SevenNet calculations with SevenNet-l3i5 gave the mean nearest-neighbour distance and surface energy of the 16 films that contain nickel in the table.

```
crystal          crystal structure    film  mean nearest-neighbour distance (Å)  surface energy (J/m²)
TaAl2Ni(100)                 I-4m2   9.4 Å                                 2.61                    1.8
Zr2ZnNiGe2(010)               Immm   5.7 Å                                 2.59                    1.6
Ni3Pt(111)              Cu3Au type   6.3 Å                                 2.55                    2.0
NiSb2(010)                    Pnnm   6.4 Å                                 2.54                    0.6
HfNiGe(110)           half-Heusler  10.2 Å                                 2.51                    1.6
Ni3Pd(100)                    Pmmn   6.3 Å                                 2.50                    1.6
Al2NiRu(110)                P4/mmm   6.3 Å                                 2.49                    1.8
Ni5Pt(100)                    Cmmm   3.6 Å                                 2.43                    1.8
CrNi3(11-20)                 P-6m2   7.4 Å                                 2.43                    2.7
NiPdGe2(010)                Pmc2_1  18.0 Å                                 2.42                    1.4
Ni2Ge(010)                    Pnma   3.8 Å                                 2.36                    1.4
FeNiCu(11-20)                 P3m1   5.0 Å                                 2.33                    1.7
Co2NiSi6(11-20)              P-3m1   7.5 Å                                 2.31                    1.5
NiPdSi2(100)                Pmn2_1   5.1 Å                                 2.30                    1.4
CoNi2Si6(100)               I4/mmm   3.8 Å                                 2.26                    1.4
BeNi(110)                CsCl type   9.1 Å                                 2.23                    2.2
```

No consistent trend links mean nearest-neighbour distance and surface energy in these data. The mean nearest-neighbour distance is largest for TaAl2Ni(100) (2.61 Å) and smallest for BeNi(110) (2.23 Å). For CrNi3(11-20), the mean nearest-neighbour distance is 2.43 Å and the surface energy is 2.7 J/m². For NiPdGe2(010), they are 2.42 Å and 1.4 J/m². The mean nearest-neighbour distances nearly agree, while the surface energies do not.